The table below gives the electron affinity, band gap and ionisation energy of 10 films that contain oxygen, all calculated with PBE+D3 in CP2K 2026.2. These values rest on structures relaxed with PBE.

| crystal | crystal structure | film | electron affinity (eV) | band gap (eV) | ionisation energy (eV) |
|---|---|---|---|---|---|
| Li2O(111) | antifluorite | 10.7 Å | 0.798 | 3.310 | 4.109 |
| RbLaO2(11-20) | R-3m | 3.8 Å | 1.150 | 2.166 | 3.316 |
| Na2BiSbO4(100) | C2 | 5.9 Å | 3.250 | 2.070 | 5.320 |
| MgZnO2(10-10) | R-3m | 5.3 Å | 3.991 | 0.966 | 4.956 |
| SiO2(010) | Pna2_1 | 10.7 Å | 4.103 | 4.028 | 8.131 |
| InHO2(100) | Pmn2_1 | 10.0 Å | 4.978 | 1.509 | 6.487 |
| Ga2O3(10-11) | R-3c | 6.3 Å | 5.214 | 2.374 | 7.588 |
| SnSiO4(100) | P-42_1m | 11.3 Å | 5.723 | 1.775 | 7.497 |
| GeO2(100) | Pbcn | 4.4 Å | 5.942 | 2.048 | 7.990 |
| SnCO4(100) | I-4 | 9.7 Å | 6.438 | 2.001 | 8.439 |

SnCO4(100) has the highest ionisation energy in the table (8.439 eV). The lowest ionisation energy belongs to RbLaO2(11-20) (3.316 eV). In most cases, the crystal with the higher ionisation energy also has the larger electron affinity. Compare SiO2(010) with SnSiO4(100): ionisation energy 8.131 eV against 7.497 eV, electron affinity 4.103 eV against 5.723 eV. The ionisation energy of SiO2(010) is higher, and still its electron affinity is smaller.